### Table of computed density and mean nearest-neighbour distance for crystals that contain palladium

For 12 crystals that contain palladium, the density and mean nearest-neighbour distance given here were obtained from calculations with BEEF-vdW, performed in VASP 6.6.1. Of the quantities listed, the mean atomic mass alone is taken from the formula and not from the calculations.

| crystal | structure | mean atomic mass (u) | density (g/cm³) | mean nearest-neighbour distance (Å) |
|---|---|---|---|---|
| Hf3Pd5 | P4/mmm | 133 | 12.52 | 2.81 |
| Pd3Sn | Fm-3m | 109 | 10.76 | 2.80 |
| CuPd2Sn | Heusler | 99 | 10.10 | 2.76 |
| InCuPd2 | Heusler | 98 | 10.02 | 2.76 |
| Ti3Pd | Pm-3n | 63 | 6.36 | 2.61 |
| AlPd3 | I4/mcm | 87 | 9.42 | 2.59 |
| Ti4PdPt3Ge4 | P-43m | 98 | 9.01 | 2.59 |
| TiPdGe | half-Heusler | 76 | 7.03 | 2.59 |
| Ti4Pd3PtGe4 | P-43m | 83 | 7.69 | 2.59 |
| Ti2TaPd3Ge3 | Amm2 | 90 | 9.35 | 2.58 |
| CaPd4O8 | R-3m | 46 | 5.16 | 2.10 |
| Ni3PdB2 | Pm | 51 | 8.05 | 2.07 |

- In general, the mean atomic mass tends to be higher where the mean nearest-neighbour distance is larger.
- One deviation concerns Ti3Pd and Ti2TaPd3Ge3. The mean nearest-neighbour distance is larger for Ti3Pd, at 2.61 Å against 2.58 Å, but the mean atomic mass of Ti3Pd, 63 u, is lower than that of Ti2TaPd3Ge3, 90 u.
- With mean nearest-neighbour distances of 2.61 Å and 2.59 Å, Ti3Pd and Ti4PdPt3Ge4 are nearly alike in this respect. Their mean atomic masses, however, are 63 u and 98 u respectively.
- The values of the mean nearest-neighbour distance span the interval between 2.07 Å, found for Ni3PdB2, and 2.81 Å, found for Hf3Pd5.